### A table of densities of states near the Fermi level for crystals that contain tellurium

For this part of the report we calculated the densities of states near the Fermi level of 15 crystals that contain tellurium using LDA in GPAW, and the results are collected in the table. The structures we used were relaxed beforehand with a different method, PBE+D3(BJ). The mean atomic mass in the table is not a calculated result, since it follows directly from the formula.

```
crystal     structure  DOS within 0.2 eV of the Fermi level (states/eV per atom)  mean atomic mass (u)
PtTe             R-3m                                                       0.49                161.34
ZrReTeS3         P3m1                                                       0.87                 83.54
ScTaTe2Se2       P3m1                                                       0.66                106.51
PtTeS           P-6m2                                                       0.57                118.25
Zr2TeS3          P3m1                                                       0.50                 67.70
Cd2BiPTe6        P31m                                                       0.48                123.04
ReMoTe2S2       P-6m2                                                       0.36                100.25
LaYTe6           Amm2                                                       0.25                124.18
ZrTe2       CdI2 type                                                       0.35                115.47
Pt3Te3Se2S       P3m1                                                       0.34                128.67
ZrSnTeSe3        P3m1                                                       0.16                 95.74
TaBiTe2Se2       P3m1                                                       0.74                133.85
Ga2Te3           R-3m                                                       0.36                104.45
ZrHfTe2Se2         Pm                                                       0.23                113.81
Bi2Te          P4/nmm                                                       0.61                181.85
```

The mean atomic mass and the density of states near the Fermi level do not seem to be connected in any clear way here. ZrReTeS3 comes out with the highest density of states near the Fermi level in the table, 0.87 states/eV per atom, while ZrSnTeSe3 has the lowest, 0.16 states/eV per atom. If we only looked at the mean atomic mass, ScTaTe2Se2 and Ga2Te3 would seem alike (106.51 u and 104.45 u), but the density of states near the Fermi level separates them clearly (0.66 states/eV per atom against 0.36 states/eV per atom). We split the table into the 3 crystals that contain bismuth and the others. The mean density of states near the Fermi level is 0.61 states/eV per atom for the first group and 0.43 states/eV per atom for the second.